Below you'll find 19 crystals that contain oxygen with their elastic constant C44 and elastic constant C33. These are calculated values. The method was SevenNet-l3i5+D3(BJ), run in SevenNet 0.13.0.

| crystal | C44 (GPa) | C33 (GPa) |
|---|---|---|
| Rb3Ta3B2O12 (P-62m) | 41 | 312.9 |
| CO2 (P4_2/mnm) | 7 | 24.1 |
| LuYO3 (R-3c) | 62 | 171.7 |
| Ba5Ta2Nb2O15 (P-3m1) | 47 | 181.8 |
| LuNbSi2O8 (I-4m2) | 88 | 465.0 |
| MgSiO3 (R3c) | 116 | 346.2 |
| GaInCu2O4 (P-6m2) | 25 | 418.5 |
| ScInO3 (R3c) | 69 | 213.7 |
| Sr2TiMnO6 (P4/mmm) | 100 | 242.1 |
| HO (P4_12_12) | 10 | 8.0 |
| Mg3Zn2O5 (R-3m) | 76 | 293.5 |
| ScZnInO4 (R3m) | 48 | 214.2 |
| CsNaI2O8 (R-3m) | 4 | 42.9 |
| LaScFeBiO6 (R3) | 60 | 92.7 |
| Sr2SiCO6 (R32) | 26 | 56.7 |
| LaAgSeO (P3m1) | 7 | 127.8 |
| LuAl3O6 (R-3) | 92 | 345.5 |
| Mg4Ti2SiGeO12 (R3) | 78 | 276.0 |
| La2YScO6 (R3) | 55 | 130.6 |

- Crystals with a higher elastic constant C33 mostly have a higher elastic constant C44 as well. It is a tendency, not a strict rule.
- GaInCu2O4 and ScInO3 go against this. GaInCu2O4 has the higher elastic constant C33, 418.5 GPa against 213.7 GPa. Yet its elastic constant C44 is lower, 25 GPa against 69 GPa.
- LuNbSi2O8 comes out with the highest elastic constant C33, 465.0 GPa. At the other end is HO, with 8.0 GPa.
- The 3 crystals that contain lutetium have a mean elastic constant C33 of 327.4 GPa. The others average 186.4 GPa.